# Defect formation energy and gap between filled and empty levels of hafnium vacancies

We look at the defect formation energy and gap between filled and empty levels of 9 hafnium vacancies. The numbers are calculated, not measured. The method is r2SCAN+D3(BJ), and the program is GPAW 26.7.0.

| crystal | crystal structure | defect | defect formation energy (eV) | gap between filled and empty levels (eV) |
|---|---|---|---|---|
| HfS2 | CdI2 type | Hf vacancy, cell of 26 atoms | 8.5 | 1.449 |
| HfPtSe2S2 | Pm | Hf vacancy, cell of 23 atoms | 8.2 | 0.000 |
| HfTiS4 | P-3m1 | Hf vacancy, cell of 23 atoms | 8.1 | 0.775 |
| ZrHf3SeS7 | Cm | Hf vacancy (site 3 of 3), cell of 23 atoms | 7.7 | 1.074 |
| HfSnS4 | P3m1 | Hf vacancy, cell of 23 atoms | 7.5 | 1.509 |
| HfSe2 | CdI2 type | Hf vacancy, cell of 26 atoms | 7.2 | 0.876 |
| Hf2Se3S | P3m1 | Hf vacancy (next to 3 S and 3 Se), cell of 23 atoms | 7.1 | 0.861 |
| HfSeS | Cm | Hf vacancy (next to 3 S and 3 Se), cell of 26 atoms | 7.1 | 1.333 |
| Hf4TeSe7 | Pm | Hf vacancy (site 4 of 4), cell of 23 atoms | 7.1 | 0.000 |

There is no clear tendency linking the defect formation energy to the gap between filled and empty levels here. The defect energies use the pure elements as the source and sink of atoms. The defects themselves are neutral.